### Maximum atomic spin moment, distance to the site's neighbours and change in volume per atom for a set of point defects in crystals that contain oxygen

The maximum atomic spin moment, distance to the site's neighbours and change in volume per atom in the following table are calculated values. They were obtained with PBEsol in Quantum ESPRESSO for 9 point defects in crystals that contain oxygen.

```
crystal    crystal structure                      defect  max. spin moment of an atom (μB)  mean distance to neighbours (Å)  change in volume (%)
ZrCrO3                  Pnma                     4.17% N                             2.858                           2.0694                  −2.4
ZrHfTi2O8                 Pm   P-doped, cell of 24 atoms                             0.380                           2.4776                  −2.0
VMnCuO4                 Cmcm  Ti-doped, cell of 28 atoms                             3.608                           1.8357                  −0.7
Ca2Mn3O8                C2/m  Cr-doped, cell of 26 atoms                             2.430                           1.9305                   0.4
In2Si2O7                C2/m                     14.3% N                             0.466                           1.6787                   1.9
Zr3HfO8                P-4m2                     16.7% Y                             0.097                           2.2481                   2.0
ScZnInO4                 R3m  Au-doped, cell of 28 atoms                             0.301                           2.2155                   2.0
SiO2                    Fddd  Sb-doped, cell of 36 atoms                             0.191                           1.9730                   2.6
SnO2                I4_1/amd  As-doped, cell of 30 atoms                             0.378                           2.5267                   4.5
```

Crystals with a larger maximum atomic spin moment tend to have a smaller change in volume per atom. Not every pair fits. Take As-doped SnO2 (maximum atomic spin moment 0.378 μB, change in volume per atom 4.5 %) and Zr3HfO8 with 16.7% Y (maximum atomic spin moment 0.097 μB, change in volume per atom 2.0 %): As-doped SnO2 has the larger maximum atomic spin moment, yet its change in volume per atom is larger.

With 3.608 μB, the maximum atomic spin moment of Ti-doped VMnCuO4 is the largest in this table. The maximum atomic spin moment of Zr3HfO8 with 16.7% Y, 0.097 μB, is the smallest. P-doped ZrHfTi2O8 and As-doped SnO2 have nearly the same maximum atomic spin moment (0.380 μB and 0.378 μB), but their change in volume per atom differs clearly: −2.0 % against 4.5 %.